### Calculated density of states near the Fermi level and transverse speed of sound for crystals that contain nitrogen

We report the density of states near the Fermi level and transverse speed of sound of 18 crystals that contain nitrogen. Each value was calculated with LDA, as implemented in VASP 6.6.1. These calculations do not establish that every listed crystal can be made. Some are known only on paper.

| crystal | structure | DOS within 0.2 eV of the Fermi level (states/eV per atom) | transverse speed of sound (km/s) |
|---|---|---|---|
| Ga3As2N | P3m1 | 0.1 | 2.702 |
| CdGeN2 | R-3m | 0.2 | 3.287 |
| WN | WC type | 0.5 | 3.393 |
| WMoN2 | Pmm2 | 0.5 | 3.693 |
| TaN | P-62m | 0.1 | 3.703 |
| YIn3N4 | Pm-3m | 0.1 | 3.722 |
| Ta2WN3 | R32 | 0.3 | 3.794 |
| TaNb2CN2 | Immm | 0.4 | 3.924 |
| ZrHfN2 | P4/mmm | 0.3 | 3.994 |
| CrN | rock salt | 0.9 | 4.098 |
| TaN | WC type | 0.0 | 4.136 |
| Mn3RhN | Pm-3m | 1.2 | 4.539 |
| TaNbN2 | Pmm2 | 0.1 | 4.574 |
| Al2PN | P-4m2 | 0.1 | 4.639 |
| Nb2Cr2CN | P4mm | 0.4 | 4.703 |
| HfTi2CN2 | P-3m1 | 0.3 | 4.758 |
| VN | rock salt | 0.8 | 5.389 |
| ScN | rock salt | 0.0 | 6.252 |

In this table, the density of states near the Fermi level and the transverse speed of sound vary largely independently of each other. Values of the transverse speed of sound lie between 2.702 km/s, for Ga3As2N, and 6.252 km/s, for ScN.